Degree of spin polarisation near the Fermi level and maximum atomic spin moment of crystals that contain cobalt

This table gives degree of spin polarisation near the Fermi level and maximum atomic spin moment for 13 crystals that contain cobalt, all values calculated with PBEsol in FLEUR MaX-R8.1.

| crystal | structure | degree of spin polarisation (%) | max. spin moment of an atom (μB) |
|---|---|---|---|
| Co3Ir | P-6m2 | 2 | 1.7 |
| MnFe5Co2Pt2 | P4/mmm | 23 | 2.8 |
| FeCo5 | Cm | 49 | 2.4 |
| Co7Rh3 | P3m1 | 20 | 1.8 |
| CoAu2Sn | Heusler | 62 | 1.4 |
| V3Fe3Co2 | P-4m2 | 8 | 2.3 |
| Co7Pt | Fm-3m | 74 | 1.8 |
| MnFe5Co2Ni2 | P4/mmm | 42 | 2.7 |
| MnCoNi5Ir | Pmmm | 21 | 3.1 |
| MgCo3C | Pm-3m | 49 | 0.4 |
| Co2NiPd | P4/mmm | 75 | 1.8 |
| Co2NiIr | P-6m2 | 26 | 1.8 |
| CoPd | P4/mmm | 76 | 1.9 |

Here maximum atomic spin moment gives no clear indication of degree of spin polarisation near the Fermi level. Crystals that contain iridium, 3 in number, average a degree of spin polarisation near the Fermi level of 16 %, the others 48 %. CoPd has the highest degree of spin polarisation near the Fermi level in the table, at 76 %, and Co3Ir the lowest, at 2 %.

The calculations do not establish whether all of these crystals can be made, and some of them exist only on paper.